**Calculated work function and surface energy of films with (001) faces that contain bismuth**

This table gives calculated values, not measured ones: the work function and surface energy of 9 films with (001) faces that contain bismuth, obtained with PBEsol in VASP.

| crystal | crystal structure | film | work function (eV) | surface energy (J/m²) |
|---|---|---|---|---|
| NaYBi(001) | I4/mmm | 8.3 Å | 3.14 | 0.21 |
| LaBi(001) | rock salt | 16.4 Å | 3.85 | 0.54 |
| Ni3Sn2Bi2(001) | C2/m | 15.7 Å | 4.18 | 0.79 |
| BiSb(001) | P2/m | 19.2 Å | 4.22 | 0.31 |
| GaInBi2(001) | P-4m2 | 14.3 Å | 4.34 | 0.30 |
| InBi(001) | P4/nmm | 9.7 Å | 4.38 | 0.30 |
| InAu3BiSb(001) | P2_1/m | 8.8 Å | 4.41 | 0.47 |
| HoBi(001) | rock salt | 6.3 Å | 4.61 | 0.60 |
| GaBi(001) | P4/nmm | 4.7 Å | 4.74 | 0.32 |

In this table, the surface energy and the work function show no clear relation. The work function ranges from 3.14 eV for NaYBi(001) to 4.74 eV for GaBi(001).